I used VASP with r2SCAN+rVV10 to calculate the density and volume per atom of 13 crystals of two elements, and the table lists the results.

```
crystal    structure  density (g/cm³)  volume per atom (Å³)
WMo        CsCl type            14.86                  15.6
CoNi       CsCl type             9.01                  10.8
NiHg4          Im-3m            12.85                  22.3
NbSi2         P6_222             5.70                  14.5
SiO2          rutile             4.28                   7.8
IrRu3           Pmm2            15.11                  13.6
MgAg3     Cu3Au type             8.38                  17.2
InSb     zinc blende             5.65                  34.8
PbBr2      CdI2 type             5.77                  35.2
Pt2Si       P6_3/mmc            15.58                  14.9
TiPt3     Cu3Au type            17.52                  15.0
VB              Cmcm             5.72                   9.0
CdO           P4/nmm             8.03                  13.3
```

At 35.2 Å³, the volume per atom of PbBr2 is the largest in the set. The smallest volume per atom belongs to SiO2, with 7.8 Å³. Across this set, the density gives no reliable indication of the volume per atom. The density of a crystal equals its mean atomic mass divided by its volume per atom. With the mass in u and the volume in Å³, multiplying by 1.6605 gives the density in g/cm³.